Calculations with PBEsol in CP2K 2026.2 gave the change in volume per atom and substitution energy of 8 point defects in crystals that contain phosphorus. The table shows the results.

| crystal | crystal structure | defect | change in volume (%) | substitution energy (eV) |
|---|---|---|---|---|
| GaIn4SbP4 | R3m | O-doped, cell of 30 atoms | -2.39 | -0.92 |
| As3P | R-3m | Si-doped, cell of 32 atoms | -1.00 | 0.11 |
| AlIn2AsP2 | P3m1 | Si-doped, cell of 24 atoms | -0.61 | 1.26 |
| AlIn3P4 | P-43m | Si-doped, cell of 32 atoms | -0.11 | 1.85 |
| TaP | I4_1md | Nb-doped, cell of 36 atoms | 0.09 | -0.10 |
| ZnSnP2 | I-42d | Lu-doped, cell of 40 atoms | 0.38 | -0.70 |
| InP | zinc blende | Lu-doped, cell of 32 atoms | 0.75 | -1.23 |
| CaCuP | P6_3/mmc | Si-doped, cell of 24 atoms | 1.18 | 1.42 |

The change in volume per atom is largest for Si-doped CaCuP, at 1.18 %. It is smallest for O-doped GaIn4SbP4, at -2.39 %. The change in volume per atom and the substitution energy show no clear relation in this table.